Calculated maximum lasting d-shell moment, quasiparticle mass enhancement, maximum instantaneous d-shell moment and Sommerfeld coefficient of crystals that contain palladium

Calculations with PBEsol+DMFT, run in w2dynamics 1.1.5 on the bands of Quantum ESPRESSO 7.5, provide the maximum lasting d-shell moment, quasiparticle mass enhancement, maximum instantaneous d-shell moment and Sommerfeld coefficient of the 12 crystals that contain palladium below. The calculations use crystal structures relaxed beforehand with another method, r2SCAN. The DMFT results are for the paramagnetic state at 600 K.

```
crystal       structure  max. lasting moment of a d shell (μB)  mass enhancement  max. instantaneous moment of a d shell (μB)  Sommerfeld coefficient γ (mJ/(K²·mol of atoms))
Pd3Ru        Cu3Au type                                   0.95               1.7                                          1.8                                              5.2
Ni3Pd        Cu3Au type                                   0.45               2.7                                          1.0                                             27.0
Pd2Pt7            P-31m                                   0.09               1.0                                          0.8                                              4.9
PdPt3            I4/mmm                                   0.08               1.0                                          0.8                                              4.7
In4NiPd          P4/mmm                                   0.04               1.1                                          0.9                                              1.1
PdPt3Te5Se3          R3                                   0.04               1.0                                          0.8                                              1.1
PdTe          rock salt                                   0.04               1.0                                          0.8                                              1.5
TaPdSi            P-62m                                   0.03               1.0                                          0.8                                              2.6
InAu2Pd          P4/mmm                                   0.01               1.0                                          0.6                                              0.9
InCuPd2         Heusler                                   0.00               1.0                                          0.6                                              0.8
ScInPdPt          F-43m                                   0.00               1.0                                          0.7                                              1.1
TaPd             P4/nmm                                   0.00               1.0                                          0.8                                              1.2
```

The table places Ni3Pd at the top in Sommerfeld coefficient with 27.0 mJ/(K²·mol of atoms) and InCuPd2 at the bottom with 0.8 mJ/(K²·mol of atoms). A larger Sommerfeld coefficient generally goes along with a larger maximum lasting d-shell moment in this table, although the trend is not strict. Compared with In4NiPd, TaPdSi has a larger Sommerfeld coefficient (2.6 mJ/(K²·mol of atoms) against 1.1 mJ/(K²·mol of atoms)) and still a maximum lasting d-shell moment that is smaller (0.03 μB against 0.04 μB). A further exception involves ScInPdPt and InAu2Pd: ScInPdPt has the larger Sommerfeld coefficient (1.1 mJ/(K²·mol of atoms) against 0.9 mJ/(K²·mol of atoms)), yet its maximum lasting d-shell moment of 0.00 μB is smaller than the 0.01 μB of InAu2Pd.